### Density of states near the Fermi level and mean nearest-neighbour distance across crystals that contain calcium

Here we turn to 11 crystals that contain calcium. Their density of states near the Fermi level and mean nearest-neighbour distance, as calculated with PBEsol in the unnamed plane-wave code, are listed in the table that follows. We should add that the mean atomic mass does not come from the calculations, since it is fixed by the chemical formula alone.

\begin{tabular}{lrrr}
\hline
crystal & mean atomic mass (u) & DOS within 0.2 eV of the Fermi level (states/eV per atom) & mean nearest-neighbour distance (Å) \\
\hline
CaSn2Sb2 (P-3m1) & 104.20 & 0.6 & 3.0725 \\
CaGa (Cmcm) & 54.90 & 0.5 & 2.8847 \\
CaHgBr3 (R3c) & 96.08 & 0.5 & 2.9151 \\
CaZn2Sb2 (P-3m1) & 82.87 & 0.0 & 2.7730 \\
CaCo2Si2 (I4/mmm) & 42.82 & 0.4 & 2.3981 \\
CaCu2Sn2 (I4/mmm) & 80.92 & 0.3 & 2.7241 \\
Ca3Ce3CdPb (R-3m) & 107.53 & 2.7 & 3.3672 \\
CaGaC (P4/nmm) & 40.60 & 0.8 & 2.1187 \\
CaCu2P2 (I4/mmm) & 45.82 & 0.3 & 2.4661 \\
Ca3GeAs (Pm-3m) & 53.56 & 0.9 & 2.9373 \\
CaNiBN (P4/nmm) & 30.90 & 0.1 & 1.8248 \\
\hline
\end{tabular}

In the table, Ca3Ce3CdPb has the largest mean nearest-neighbour distance and CaNiBN the smallest, with values of 3.3672 Å and 1.8248 Å respectively. In most cases, a crystal with a larger mean nearest-neighbour distance also has a higher mean atomic mass, though this should be read as a tendency rather than a strict rule. The tendency does not hold for Ca3GeAs and CaZn2Sb2. With a larger mean nearest-neighbour distance (2.9373 Å against 2.7730 Å), Ca3GeAs still has a lower mean atomic mass (53.56 u against 82.87 u). Although the mean nearest-neighbour distance of CaHgBr3, 2.9151 Å, is close to that of Ca3GeAs, 2.9373 Å, the mean atomic mass of the two is clearly different: 96.08 u against 53.56 u.